Results for crystals of four elements: density, density of states near the Fermi level and mean nearest-neighbour distance

For 15 crystals of four elements, density, density of states near the Fermi level and mean nearest-neighbour distance were calculated with PBEsol in VASP and are given in the table.

| crystal | density (g/cm³) | DOS within 0.2 eV of the Fermi level (states/eV per atom) | mean nearest-neighbour distance (Å) |
|---|---|---|---|
| FeNiPdPt (P4/mmm) | 13.236 | 0.94 | 2.5729 |
| AgPt2SbO4 (Immm) | 10.889 | 0.82 | 2.0153 |
| Ti2GaSeS2 (C2) | 5.263 | 0.65 | 2.4682 |
| Li2NbBiSe6 (R-3) | 5.898 | 0.64 | 2.5964 |
| ZrNbNi4Si4 (Cmmm) | 6.773 | 0.60 | 2.3539 |
| Ta2Si3Ge3C2 (R3m) | 7.162 | 0.59 | 2.1405 |
| AlTlNi6N2 (P4/mmm) | 9.322 | 0.55 | 2.0437 |
| Ni3CuAg2Sn2 (Pm) | 9.937 | 0.48 | 2.5727 |
| Zr4AlSiN2 (P-6m2) | 5.960 | 0.39 | 2.4078 |
| TiNb3Al2C2 (P3m1) | 5.944 | 0.38 | 2.3220 |
| In2Pd3PCl (R3m) | 7.850 | 0.35 | 2.4422 |
| Y2CuAuSb4 (P-4m2) | 8.473 | 0.30 | 2.9198 |
| La2AuSi3Ge3 (Amm2) | 6.821 | 0.27 | 2.5794 |
| Ca2TiTaO6 (I4/m) | 5.742 | 0.24 | 2.0683 |
| Ga3Sb2AsN2 (Cm) | 6.261 | 0.21 | 2.1453 |

The largest mean nearest-neighbour distance was found for Y2CuAuSb4, at 2.9198 Å. The smallest mean nearest-neighbour distance was that of AgPt2SbO4, at 2.0153 Å. The data gave no sign of a clear link between density and mean nearest-neighbour distance.

It remains open from these calculations whether all the crystals can be made. Several are only hypothetical.